Crystals that contain antimony: minimum optical phonon frequency and density

This table holds calculated minimum optical phonon frequency and density for 15 crystals that contain antimony. The method was SevenNet-l3i5, and the program was SevenNet.

| crystal | min. optical phonon at Γ (cm⁻¹) | density (g/cm³) |
|---|---|---|
| GaIn2Sb3 (P3m1) | 27.65 | 5.34 |
| GeBiSbTe4 (P2) | -40.69 | 6.38 |
| CuSbF4 (Cmmm) | -170.38 | 4.66 |
| GaB3Sb2P2 (R3m) | 68.73 | 5.04 |
| ZnPbSb4O12 (P-31m) | 58.20 | 6.41 |
| LaMoSb3 (Pbcm) | 28.50 | 7.63 |
| LiSbSO (R3m) | -169.22 | 4.45 |
| MnSbO3 (P6_3/mmc) | -122.21 | 5.53 |
| Mn3Ni3SbP2 (P-6) | 101.87 | 7.70 |
| Pb4Sb2O (I4/mmm) | -130.62 | 8.80 |
| Ga2In3Sb3As2 (Cm) | 36.49 | 5.36 |
| K2CuSbCl6 (Fm-3m) | -54.01 | 2.86 |
| Li5SbO5 (C2/m) | 156.67 | 3.53 |
| BiSbTe3 (Immm) | 11.50 | 7.04 |
| B5SbAs4 (R3m) | 65.43 | 5.37 |

Of all entries, Li5SbO5 has the highest minimum optical phonon frequency (156.67 cm⁻¹) and CuSbF4 the lowest (-170.38 cm⁻¹). In these data, minimum optical phonon frequency does not follow density in any clear way. Phonon frequencies below zero in the table are imaginary ones. Their presence means the structure does not hold in this form. Not all of these crystals are necessarily possible to make, which these calculations cannot show, and some exist only on paper.